## The density and lattice parameter a of crystals of space group P6/mmm that contain carbon as calculated

This table holds calculated density and lattice parameter a for 10 crystals of space group P6/mmm that contain carbon. I ran the calculations in tblite at the GFN1-xTB level. The column with the mean atomic mass is taken from the formula, not from the calculations.

| crystal | mean atomic mass (u) | density (g/cm³) | a (Å) |
|---|---|---|---|
| ZnC6 | 20 | 2.17 | 4.2502 |
| CdAgC12 | 26 | 2.94 | 4.2508 |
| AgC6 | 26 | 3.21 | 4.2544 |
| AgC12 | 19 | 2.88 | 4.2551 |
| NaCdC12 | 20 | 2.65 | 4.2820 |
| LiInC12 | 19 | 2.90 | 4.2852 |
| NaC12 | 13 | 2.31 | 4.2855 |
| LiZnC12 | 15 | 2.25 | 4.2860 |
| LiC12 | 12 | 2.26 | 4.2876 |
| CuC6 | 19 | 3.43 | 4.3394 |

The lattice parameter a of CuC6, 4.3394 Å, is the largest in the table, and that of ZnC6, 4.2502 Å, is the smallest. In most pairs of crystals, the one with the higher mean atomic mass has the smaller lattice parameter a. I note CuC6 and NaC12 as one departure from the rule. The mean atomic mass of CuC6 (19 u) is higher than that of NaC12 (13 u), and still its lattice parameter a, 4.3394 Å, is larger than 4.2855 Å. For the crystals that contain silver, 3 in all, the lattice parameter a averages 4.2534 Å, while the others average 4.2880 Å.